Germanium-doped crystals and their distance to the site's neighbours and substitution energy

The table holds 10 germanium-doped crystals. It lists their distance to the site's neighbours and substitution energy. The unnamed code was used to compute these with PBEsol.

| crystal | crystal structure | defect | mean distance to neighbours (Å) | substitution energy (eV) |
|---|---|---|---|---|
| InSb | Cmcm | Ge-doped, cell of 24 atoms | 2.954 | 0.5 |
| Nb3Si | Pm-3n | Ge-doped, cell of 32 atoms | 2.855 | 0.3 |
| TiAl2 | I4_1/amd | Ge-doped, cell of 24 atoms | 2.822 | 0.0 |
| ZnSiSb2 | R3m | Ge-doped, cell of 52 atoms | 2.717 | −0.2 |
| ZrTiSi2 | Pmn2_1 | Ge-doped, cell of 32 atoms | 2.662 | 0.3 |
| WSi2 | P6_222 | Ge-doped, cell of 27 atoms | 2.641 | 0.8 |
| ZnSb | Pbca | Ge-doped, cell of 32 atoms | 2.545 | 0.5 |
| Cu2ZnSnSe4 | I-42m | Ge-doped, cell of 32 atoms | 2.459 | 1.8 |
| AlN | wurtzite | Ge-doped, +2.4% biaxial strain in the (0001) plane, cell of 72 atoms | 2.025 | 4.5 |
| ScGa2InO6 | R3 | Ge-doped, cell of 40 atoms | 1.993 | 6.3 |

The substitution energy ranges from −0.2 eV to 6.3 eV. The low end is Ge-doped ZnSiSb2. The high end is Ge-doped ScGa2InO6. The substitution energy mostly falls as the distance to the site's neighbours grows. A few crystals may break this pattern. Ge-doped InSb and Ge-doped ZnSiSb2 go against this tendency. Ge-doped InSb has the larger distance to the site's neighbours, 2.954 Å against 2.717 Å. Yet its substitution energy is higher, 0.5 eV against −0.2 eV. Among the crystals here, 4 contain silicon. For these, the substitution energy averages 0.3 eV. For all others it averages 2.3 eV. Each defect is neutral. Its energy assumes that atoms come from or go to the pure elements.